The following table holds the Fermi velocity and density of states near the Fermi level of 9 crystals of the Cu3Au type. The values come from calculations in the unnamed code with r2SCAN. The geometries had been relaxed with PBEsol before the present calculations. The mean atomic mass follows from the chemical formula and is not a result of the calculations.

```json
[
  {"crystal": "In3Ni", "mean Fermi velocity (×10⁵ m/s)": 9.1, "mean atomic mass (u)": 100.8, "DOS within 0.2 eV of the Fermi level (states/eV per atom)": 0.47},
  {"crystal": "Li3Si", "mean Fermi velocity (×10⁵ m/s)": 6.8, "mean atomic mass (u)": 12.2, "DOS within 0.2 eV of the Fermi level (states/eV per atom)": 0.49},
  {"crystal": "MnBe3", "mean Fermi velocity (×10⁵ m/s)": 5.2, "mean atomic mass (u)": 20.5, "DOS within 0.2 eV of the Fermi level (states/eV per atom)": 0.29},
  {"crystal": "MnPt3", "mean Fermi velocity (×10⁵ m/s)": 4.9, "mean atomic mass (u)": 160.0, "DOS within 0.2 eV of the Fermi level (states/eV per atom)": 0.64},
  {"crystal": "CuRu3", "mean Fermi velocity (×10⁵ m/s)": 4.7, "mean atomic mass (u)": 91.7, "DOS within 0.2 eV of the Fermi level (states/eV per atom)": 0.89},
  {"crystal": "TaW3", "mean Fermi velocity (×10⁵ m/s)": 3.6, "mean atomic mass (u)": 183.1, "DOS within 0.2 eV of the Fermi level (states/eV per atom)": 1.29},
  {"crystal": "Fe3Pt", "mean Fermi velocity (×10⁵ m/s)": 3.3, "mean atomic mass (u)": 90.7, "DOS within 0.2 eV of the Fermi level (states/eV per atom)": 0.95},
  {"crystal": "TaCo3", "mean Fermi velocity (×10⁵ m/s)": 3.1, "mean atomic mass (u)": 89.4, "DOS within 0.2 eV of the Fermi level (states/eV per atom)": 0.67},
  {"crystal": "Ir3Si", "mean Fermi velocity (×10⁵ m/s)": 2.9, "mean atomic mass (u)": 151.2, "DOS within 0.2 eV of the Fermi level (states/eV per atom)": 0.94}
]
```

The density of states near the Fermi level is highest for TaW3, at 1.29 states/eV per atom, and lowest for MnBe3, at 0.29 states/eV per atom. Across the table, the density of states near the Fermi level mostly decreases as the Fermi velocity increases. Compared with TaCo3, TaW3 has a higher Fermi velocity (3.6 ×10⁵ m/s against 3.1 ×10⁵ m/s) but a density of states near the Fermi level that is higher (1.29 states/eV per atom against 0.67 states/eV per atom). This pair runs against the tendency.